**Elastic constant C33 and shear modulus of crystals of space group P3m1**

UPET calculations at the PET-OMat-S level gave the elastic constant C33 and shear modulus of 20 crystals of space group P3m1 shown in the table.

| crystal | C33 (GPa) | shear modulus (GPa) |
|---|---|---|
| MgCdHgSe3 | 70 | 14.87 |
| Mg2SeS | 73 | 16.39 |
| Zn2Cd2Te3Se | 77 | 15.72 |
| ZnCd5Se4S2 | 85 | 17.33 |
| CdCu2HgS4 | 117 | 14.93 |
| CdGeAsN | 139 | 29.84 |
| CoCuAuSn | 152 | 20.23 |
| Al2BSbAs2 | 153 | 32.18 |
| Al6Pt3Rh | 260 | 67.76 |
| MnNiPt | 268 | 54.46 |
| Fe2Co2NiPd | 281 | 57.75 |
| Ti2TaCo8Mo | 319 | 87.24 |
| MnCo6Ni5 | 332 | 91.58 |
| Co10NiIr | 338 | 99.43 |
| Al3CoNiIr | 345 | 52.90 |
| Hf4TiNbN6 | 394 | 136.83 |
| NbCrMo2C2 | 398 | 112.83 |
| TiTaNbC3 | 473 | 175.98 |
| AlMoN2 | 502 | 72.58 |
| AlGaBN3 | 530 | 85.81 |

The elastic constant C33 ranges from 70 GPa for MgCdHgSe3 to 530 GPa for AlGaBN3. The elastic constant C33 and the shear modulus tend to increase together: crystals with a higher elastic constant C33 mostly have a higher shear modulus. One exception is AlMoN2. Its elastic constant C33 is higher than that of Co10NiIr (502 GPa against 338 GPa), but its shear modulus, 72.58 GPa, is lower than that of Co10NiIr, 99.43 GPa. The same kind of exception occurs for AlGaBN3 and Hf4TiNbN6. Although AlGaBN3 has the higher elastic constant C33 of the two (530 GPa against 394 GPa), its shear modulus is lower: 85.81 GPa against 136.83 GPa. Averaged over the 4 crystals that contain selenium, the elastic constant C33 is 76 GPa, compared with 313 GPa for the remaining crystals. Not all of these crystals are necessarily possible to make, and this is not shown by calculations of this kind. Some exist only on paper.